Table of effective electron mass and mean nearest-neighbour distance, crystals of space group Fm-3m that contain oxygen

The table below lists effective electron mass and mean nearest-neighbour distance for 12 crystals of space group Fm-3m that contain oxygen. All values were calculated with r2SCAN in the unnamed code.

| crystal | electron mass (mₑ) | mean nearest-neighbour distance (Å) |
|---|---|---|
| ZrHfPb2O6 | 0.288 | 2.24 |
| ZrGe2SnO6 | 0.318 | 2.19 |
| BaCaHf2O6 | 0.506 | 2.24 |
| BaZr2PbO6 | 0.389 | 2.26 |
| Sr2ZrHfO6 | 0.506 | 2.23 |
| YNbPb2O6 | 0.298 | 2.20 |
| BaCaZr2O6 | 0.524 | 2.25 |
| Ba2SbPO6 | 0.392 | 2.03 |
| Sr2MgTeO6 | 0.396 | 2.10 |
| TiSnPb2O6 | 0.304 | 2.14 |
| Ca2TaAlO6 | 0.788 | 2.05 |
| BaCaTi2O6 | 0.613 | 2.13 |

In this table the mean nearest-neighbour distance and the effective electron mass show no clear relation.